# Calculated mean nearest-neighbour distance and density in crystals of space group I4/mcm

Here 18 crystals of space group I4/mcm are listed with mean nearest-neighbour distance and density. These values were calculated in VASP with LDA. The mean atomic mass is not a calculated result. It follows from the formula.

```
crystal  mean nearest-neighbour distance (Å)  density (g/cm³)  mean atomic mass (u)
MgTiO3                                  1.97              4.0                  24.0
Al5Rh                                   2.54              4.1                  39.6
CaTiO3                                  2.02              4.2                  27.2
CsHF2                                   1.60              4.3                  43.0
SrTiO3                                  2.07              5.3                  36.7
Al5Pt                                   2.58              5.5                  55.0
Ba3TiO5                                 2.20              5.9                  60.0
SrSnO3                                  2.14              6.5                  50.9
InSbSe2                                 2.89              6.6                  98.6
Zr2Ni                                   2.65              7.8                  80.4
TlS                                     2.73              8.1                 118.2
TlSe                                    2.85              8.9                 141.7
TlTe                                    3.04              9.2                 166.0
In5Bi3                                  3.16              9.2                 150.1
Mo2B                                    2.35              9.5                  67.6
Pd3Ge                                   2.52             11.4                  98.0
Ta5Si3                                  2.54             13.3                 123.6
Re2B                                    2.32             18.7                 127.7
```

Of the crystals in the table, In5Bi3 has the largest mean nearest-neighbour distance, at 3.16 Å. The smallest mean nearest-neighbour distance belongs to CsHF2, at 1.60 Å. Crystals with a higher mean atomic mass mostly have a larger mean nearest-neighbour distance as well. The rule has exceptions. One exception is Re2B. Its mean atomic mass of 127.7 u exceeds the 55.0 u of Al5Pt. Its mean nearest-neighbour distance, 2.32 Å, is nevertheless smaller than the 2.58 Å of Al5Pt. The comparison of Ba3TiO5 with Al5Rh gives one more exception. The mean atomic mass is 60.0 u for Ba3TiO5 and 39.6 u for Al5Rh, so Ba3TiO5 has the higher value. The mean nearest-neighbour distance is 2.20 Å for Ba3TiO5 and 2.54 Å for Al5Rh, which makes it smaller for Ba3TiO5. One element moves down its group in MgTiO3 1.97 Å, CaTiO3 2.02 Å, SrTiO3 2.07 Å. The mean nearest-neighbour distance climbs at every step.

LDA typically underestimates volumes by a small amount. Densities are correspondingly overestimated.